Below are the volume per atom and effective electron mass of 16 crystals that contain nitrogen. All values were calculated with r2SCAN in VASP 6.6.1.

```
crystal     structure  volume per atom (Å³)  electron mass (mₑ)
Sn3N4          P6_3/m                  16.7               0.108
ScInN2       I4_1/amd                  12.1               0.219
YSc2InN4         P4mm                  12.7               0.311
Y2Sc2GaN5         R3m                  12.3               0.325
Y3AlN4             Cm                  15.7               0.330
Y2ScGaN4         R-3m                  12.5               0.347
TaAgN2           R-3m                  13.5               0.368
AlBN2            R-3m                   6.8               0.424
Si2PbN4        P2_1/m                  12.9               0.433
B3PN2           I-4m2                   7.7               0.433
CaMgHN          I-4m2                  13.3               0.450
Sc2AlGa2N5       C2/m                  10.1               0.508
ZnCd5W2N8          P1                  14.9               0.747
Hf2N2O           C2/c                  12.4               0.775
AlB3AsPN2          Cm                  14.8               0.948
SiC2N4          Pn-3m                  20.9               1.213
```

For effective electron mass, the extremes were SiC2N4 at 1.213 mₑ and Sn3N4 at 0.108 mₑ. We saw no clear link between the volume per atom and the effective electron mass of these crystals. Y2Sc2GaN5 and Hf2N2O had nearly the same volume per atom, 12.3 Å³ and 12.4 Å³, but clearly different effective electron mass: 0.325 mₑ against 0.775 mₑ.